## Product of resistivity and mean free path, formation energy and longitudinal speed of sound in a set of crystals that contain vanadium

I calculated the product of resistivity and mean free path, formation energy and longitudinal speed of sound of 8 crystals that contain vanadium with PBEsol in the unnamed code and list the results in the table below.

| crystal | resistivity × mean free path (×10⁻¹⁶ Ω m²) | formation energy (eV/atom) | longitudinal speed of sound (km/s) |
|---|---|---|---|
| ZrV2 (cubic Laves) | 7.61 | 0.0415 | 5.0 |
| TiVIrMo (F-43m) | 22.97 | -0.5358 | 6.0 |
| V3Cu2 (I4/mmm) | 9.91 | 0.0141 | 6.2 |
| V5Sn (Cmmm) | 12.65 | -0.0520 | 6.2 |
| Ta2VCN2 (Pm) | 17.75 | -0.8754 | 6.6 |
| V5Al (Cmmm) | 9.64 | -0.0958 | 6.7 |
| TaVMoC2 (R3m) | 7.95 | -0.4414 | 6.8 |
| V2WCN2 (P3m1) | 28.97 | -0.8917 | 8.5 |

The formation energy ranges from -0.8917 eV/atom for V2WCN2 to 0.0415 eV/atom for ZrV2. Crystals with a higher formation energy tend to have a smaller product of resistivity and mean free path. Compare V3Cu2 and TaVMoC2. The formation energy of V3Cu2 is higher (0.0141 eV/atom against -0.4414 eV/atom), but its product of resistivity and mean free path is larger (9.91 ×10⁻¹⁶ Ω m² against 7.95 ×10⁻¹⁶ Ω m²), contrary to the tendency.